## Calculated minimum direct gaps of crystals that contain oxygen

Listed are 10 crystals that contain oxygen together with their minimum direct gaps. The numbers come from calculations with HSE06@PBE, run in GPAW 26.7.0. Be aware that the structures were not relaxed with the same method. The relaxation was done earlier with PBE. The mean atomic mass column is derived from the formula and is not a computed property.

\begin{tabular}{lrrr}
\hline
crystal & structure & minimum direct gap (eV) & mean atomic mass (u) \\
\hline
Sr3ZrSn2O9 & Cmmm & 4.325 & 49 \\
KBrO3 & R3m & 5.253 & 33 \\
SiPb2O4 & I4/mmm & 3.281 & 72 \\
Ca2TaAlO6 & P4/mmm & 4.149 & 38 \\
HfSn3O8 & Cmmm & 3.316 & 55 \\
RbPH2O4 & I-42d & 7.087 & 23 \\
HfSi3O8 & P2 & 6.727 & 33 \\
Sr2ZrHfO6 & Pmna & 5.553 & 54 \\
SnSiO4 & Ima2 & 4.158 & 35 \\
Li2NbBiO6 & R3 & 2.870 & 41 \\
\hline
\end{tabular}

Of all entries, RbPH2O4 has the largest minimum direct gap (7.087 eV) and Li2NbBiO6 has the smallest minimum direct gap (2.870 eV). Crystals with a higher mean atomic mass tend to have a smaller minimum direct gap, though the trend has exceptions. Compare Sr2ZrHfO6 with Ca2TaAlO6. The mean atomic mass is 54 u for Sr2ZrHfO6 and 38 u for Ca2TaAlO6, so Sr2ZrHfO6 has the higher mean atomic mass. Even so, its minimum direct gap is larger: 5.553 eV against 4.149 eV. Although the mean atomic mass of HfSn3O8 (55 u) nearly matches that of Sr2ZrHfO6 (54 u), the minimum direct gap of HfSn3O8 is 3.316 eV, well away from the 5.553 eV of Sr2ZrHfO6.